For a first look at cobalt-doped crystals, the table shows the substitution energy and change in volume per atom of 13 of them, as calculated with SevenNet-0 in SevenNet.

| crystal | crystal structure | defect | substitution energy (eV) | change in volume (%) |
|---|---|---|---|---|
| In3Pd2 | P-3m1 | Co-doped, cell of 30 atoms | 1.41 | -1.27 |
| Ir3Mo | P6_3/mmc | Co-doped, cell of 24 atoms | 0.56 | -0.93 |
| Si3GeSn2 | Imm2 | Co-doped, cell of 30 atoms | 1.35 | -0.79 |
| MnAl2FeRh4 | P4/mmm | Co-doped, cell of 32 atoms | 0.55 | -0.57 |
| Os | hcp | Co-doped, cell of 36 atoms | 0.56 | -0.54 |
| Ru | hcp | Co-doped, cell of 36 atoms | 0.53 | -0.51 |
| Si | Cmcm | Co-doped, cell of 60 atoms | 0.27 | -0.49 |
| BaAl9Fe2 | P6/mmm | Co-doped, cell of 24 atoms | -0.38 | -0.43 |
| Cu5AgSn2 | Amm2 | Co-doped, cell of 32 atoms | 0.36 | -0.42 |
| TiRu | CsCl type | Co-doped, cell of 32 atoms | 0.83 | -0.40 |
| Hf2Cu | I4/mmm | Co-doped, −0.8% biaxial strain in the (001) plane, cell of 27 atoms | -0.16 | -0.37 |
| ScBSe3 | I-4m2 | Co-doped, −1.5% biaxial strain in the (001) plane, cell of 25 atoms | -0.34 | 1.07 |
| MnFe2NiB2 | Fmm2 | Co-doped, cell of 36 atoms | -0.20 | 1.29 |

The substitution energy and the change in volume per atom tend to move in opposite directions: where the substitution energy is higher, the change in volume per atom is mostly smaller. Here is one case that does not fit: the substitution energy is 0.83 eV for Co-doped TiRu and 0.53 eV for Co-doped Ru, while the change in volume per atom is -0.40 % for Co-doped TiRu and -0.51 % for Co-doped Ru, so Co-doped TiRu has the larger change in volume per atom of the two. Of all the crystals in the table, Co-doped MnFe2NiB2 has the largest change in volume per atom, 1.29 %, and Co-doped In3Pd2 has the smallest, -1.27 %. A quick note on the defects: they are neutral, and the energies refer to atoms exchanged with the pure elements.